# Crystals of space group I4/mmm that contain oxygen: lattice parameter a, effective electron mass and maximum zone-centre phonon frequency without LO shift

Here we give the lattice parameter a, effective electron mass and maximum zone-centre phonon frequency without LO shift of 9 crystals of space group I4/mmm that contain oxygen. The values come from r2SCAN calculations in VASP 6.6.1.

| crystal | a (Å) | electron mass (mₑ) | max. phonon at Γ, no LO shift (cm⁻¹) |
|---|---|---|---|
| SrO2 | 3.545 | 0.595 | 931.2 |
| SiPb2O4 | 3.696 | 0.339 | 686.2 |
| Sr2SiO4 | 3.709 | 0.541 | 621.5 |
| BaO2 | 3.837 | 0.569 | 910.9 |
| Y2TeO2 | 3.925 | 1.684 | 517.3 |
| Gd2TeO2 | 3.964 | 2.894 | 491.9 |
| Ca4Sb2O | 4.697 | 0.243 | 351.6 |
| Sr4As2O | 4.857 | 0.287 | 362.8 |
| Sr4Sb2O | 4.988 | 0.241 | 302.7 |

The table shows a trend. When the lattice parameter a is larger, the maximum zone-centre phonon frequency without LO shift is mostly lower. Among the departures from this tendency is BaO2. Its lattice parameter a of 3.837 Å exceeds the 3.696 Å of SiPb2O4, whereas its maximum zone-centre phonon frequency without LO shift (910.9 cm⁻¹) is higher than the 686.2 cm⁻¹ found for SiPb2O4. The maximum zone-centre phonon frequency without LO shift ranges from 302.7 cm⁻¹ for Sr4Sb2O to 931.2 cm⁻¹ for SrO2.